### Screening of crystals that contain lutetium: minimum optical phonon frequency, maximum zone-centre phonon frequency without LO shift and volume per atom

The table below lists the minimum optical phonon frequency, maximum zone-centre phonon frequency without LO shift and volume per atom of 14 crystals that contain lutetium, calculated with PBEsol in the unnamed plane-wave code.

\begin{tabular}{lrrrr}
\hline
crystal & structure & min. optical phonon at Γ (cm⁻¹) & max. phonon at Γ, no LO shift (cm⁻¹) & volume per atom (Å³) \\
\hline
LuBr2 & fluorite & 110.5 & 161 & 25.957 \\
LuPt3 & Cu3Au type & 122.5 & 171 & 16.305 \\
LuFe2 & cubic Laves & 143.6 & 298 & 14.314 \\
Lu2Cl3F3 & P-6m2 & -143.7 & 392 & 15.985 \\
LuRh3C & Pm-3m & 117.9 & 397 & 13.724 \\
LuRh3B2 & P6/mmm & 70.0 & 626 & 12.671 \\
LuGaO3 & R-3 & 120.1 & 643 & 11.484 \\
LuCrO3 & Pnma & 71.5 & 646 & 10.450 \\
LuYO3 & R-3c & -198.4 & 652 & 13.731 \\
LaLuO3 & R-3c & -117.1 & 654 & 14.477 \\
LuAuO2 & P6\_3/mmc & 22.1 & 689 & 15.377 \\
Lu2Zr2O7 & Fd-3m & 14.1 & 774 & 12.591 \\
LuScZr2O7 & Imma & -166.5 & 788 & 12.244 \\
La2LuAlO6 & P4/mmm & -261.1 & 816 & 12.798 \\
\hline
\end{tabular}

Of all entries, LuFe2 has the highest minimum optical phonon frequency and La2LuAlO6 the lowest minimum optical phonon frequency, at 143.6 cm⁻¹ and −261.1 cm⁻¹ respectively. Crystals with a higher maximum zone-centre phonon frequency without LO shift tend to have a lower minimum optical phonon frequency, although the trend is not without exceptions. An exception is LuCrO3. Its maximum zone-centre phonon frequency without LO shift (646 cm⁻¹) is higher than that of Lu2Cl3F3 (392 cm⁻¹), yet its minimum optical phonon frequency, 71.5 cm⁻¹, is higher than the −143.7 cm⁻¹ of Lu2Cl3F3. Although LuGaO3 and LaLuO3 are close in maximum zone-centre phonon frequency without LO shift, at 643 cm⁻¹ and 654 cm⁻¹, their minimum optical phonon frequency differs markedly, being 120.1 cm⁻¹ and −117.1 cm⁻¹ respectively. Of the crystals in the table, 8 contain oxygen. Their minimum optical phonon frequency averages −64.4 cm⁻¹, against 70.1 cm⁻¹ for the others.

As is customary, the table reports imaginary phonon frequencies as negative values. A structure with one or more of these is not stable in the form given.